For 11 films that contain copper I calculated the mean nearest-neighbour distance and surface energy with MEAM, using LAMMPS, and collected the results in the table below.

| crystal | crystal structure | film | mean nearest-neighbour distance (Å) | surface energy (J/m²) |
|---|---|---|---|---|
| CuPd3(100) | I4/mmm | 5.7 Å | 2.63 | 1.655 |
| CuPt(11-20) | R-3m | 9.5 Å | 2.57 | 1.953 |
| CoCu5(001) | P2/m | 12.4 Å | 2.52 | 1.195 |
| NiCu5(100) | C2/m | 6.1 Å | 2.50 | 1.214 |
| Cu2Pd5(100) | C2/m | 5.5 Å | 2.50 | 1.339 |
| Ni3Cu4(100) | C2/m | 12.3 Å | 2.48 | 1.468 |
| CoCu2(110) | I4/mmm | 6.9 Å | 2.47 | 1.566 |
| Ni3Cu(111) | Cu3Au type | 4.0 Å | 2.44 | 1.442 |
| Cu6Pt(100) | C2/m | 4.3 Å | 2.43 | 1.189 |
| NiCu(110) | C2/m | 4.8 Å | 2.43 | 1.750 |
| CoCu(100) | C2/m | 4.1 Å | 2.43 | 1.391 |

Mean nearest-neighbour distance and surface energy don't seem to be connected in any obvious way here.